# Crystals that contain oxygen: mean nearest-neighbour distance and band gap

The table below covers 10 crystals that contain oxygen. For each one it gives the mean nearest-neighbour distance and band gap as I computed them with r2SCAN in VASP.

| crystal | structure | mean nearest-neighbour distance (Å) | band gap (eV) |
|---|---|---|---|
| Zr3Hf2O10 | R-3m | 2.184 | 3.95 |
| Cu2PbO3 | Cmmm | 2.027 | 0.00 |
| Ba2ScZrO6 | Fm-3m | 2.270 | 0.00 |
| Sr2WO4 | I4/mmm | 2.137 | 0.00 |
| LaFeO3 | cubic perovskite | 2.107 | 0.00 |
| SrZnO2 | P4/mmm | 2.174 | 0.00 |
| ZrHfO4 | I4_1/amd | 2.187 | 4.03 |
| HfTiSi2O8 | P2 | 1.808 | 3.01 |
| LuAl2BiO6 | Fm-3m | 2.004 | 3.02 |
| SnSO | P2_13 | 2.296 | 0.55 |

I get a mean band gap of 3.66 eV for the 3 crystals that contain hafnium and 0.51 eV for all others. I can't see any clear relation between the band gap and the mean nearest-neighbour distance in this table.